The table lists the density of states near the Fermi level and defect formation energy of 13 point defects in crystals that contain thorium, calculated with r2SCAN in the unnamed code.

```
crystal   crystal structure                                                                    defect  DOS within 0.4 eV of the Fermi level (states/eV per atom)  defect formation energy (eV)
Th3Al2               P4/mbm                                         Th interstitial, cell of 31 atoms                                                      0.965                          2.71
ThGa                   Pnma                                Th vacancy (site 2 of 2), cell of 31 atoms                                                      0.833                          2.19
ThTc2Si2             I4/mmm     Tc vacancy, +1.6% biaxial strain in the (001) plane, cell of 24 atoms                                                      0.792                          1.77
Th3Au4                  R-3                                         Au interstitial, cell of 29 atoms                                                      0.765                          0.92
ThRu3B2              P6/mmm                                              Th vacancy, cell of 35 atoms                                                      0.626                          3.11
ThFe2Si2             I4/mmm                                         Fe interstitial, cell of 26 atoms                                                      0.619                          2.85
ThAl2                P6/mmm                                         Th interstitial, cell of 37 atoms                                                      0.556                          6.45
ThAl2Au2             P4/nmm                                              Th vacancy, cell of 29 atoms                                                      0.447                          4.15
ThAl3              P6_3/mmc                                          C interstitial, cell of 25 atoms                                                      0.430                          0.82
ThLuAl6               P-6m2                                          N interstitial, cell of 25 atoms                                                      0.365                         -0.87
ThSbTe               P4/nmm                                              Th vacancy, cell of 23 atoms                                                      0.243                          1.97
Th2SbN2              I4/mmm  Th interstitial, −2% biaxial strain in the (001) plane, cell of 26 atoms                                                      0.210                          5.28
ThB6                  Pm-3m                                          H interstitial, cell of 29 atoms                                                      0.208                          1.18
```

There is no obvious connection here between the density of states near the Fermi level and the defect formation energy. The defect formation energy ranges from -0.87 eV for the N interstitial in ThLuAl6 to 6.45 eV for the Th interstitial in ThAl2.